Here are 8 crystals of space group P2_1, each with its minimum direct gap, volume per atom and effective electron mass. The numbers come from calculations with PBEsol, run in VASP 6.6.1.

| crystal | minimum direct gap (eV) | volume per atom (Å³) | electron mass (mₑ) |
|---|---|---|---|
| Ir2SbAsS2 | 1.52 | 17.199 | 0.581 |
| Cd3Te3O10 | 2.18 | 14.609 | 1.322 |
| YAlInN3 | 2.18 | 14.121 | 0.367 |
| AlGaInN3 | 1.67 | 12.228 | 0.184 |
| Li2H2SeO5 | 4.16 | 11.237 | 0.754 |
| AlNO4 | 5.65 | 11.097 | 0.558 |
| Zn2SiGeN4 | 2.67 | 10.787 | 0.262 |
| NbAlO4 | 2.71 | 9.765 | 2.494 |

The minimum direct gap and the volume per atom mostly pull in opposite directions. A larger minimum direct gap usually comes with a smaller volume per atom. The tendency does not hold for Li2H2SeO5 and Zn2SiGeN4. Of the two, Li2H2SeO5 has the larger minimum direct gap, at 4.16 eV compared with 2.67 eV. But its volume per atom of 11.237 Å³ is larger than the 10.787 Å³ of Zn2SiGeN4. The volume per atom spans a range from 9.765 Å³ for NbAlO4 to 17.199 Å³ for Ir2SbAsS2.